**Crystals of space group R-3m that contain carbon: lattice parameter a and density**

Listed below are 8 crystals of space group R-3m that contain carbon with their lattice parameter a and density, as computed with CHGNet 0.3.0 in the chgnet package.

| crystal | a (Å) | density (g/cm³) |
|---|---|---|
| Ti4CN3 | 3.020 | 5.23 |
| ZrTaC2 | 3.241 | 10.16 |
| ZrMoC2 | 3.208 | 7.53 |
| Ti5Al2C3 | 3.064 | 4.15 |
| Zr4WC5 | 3.293 | 8.06 |
| Ta2NbW2C5 | 3.162 | 13.27 |
| Y2C | 3.614 | 4.43 |
| TiWC2 | 3.069 | 10.24 |

In this table the lattice parameter a and the density show no clear relation.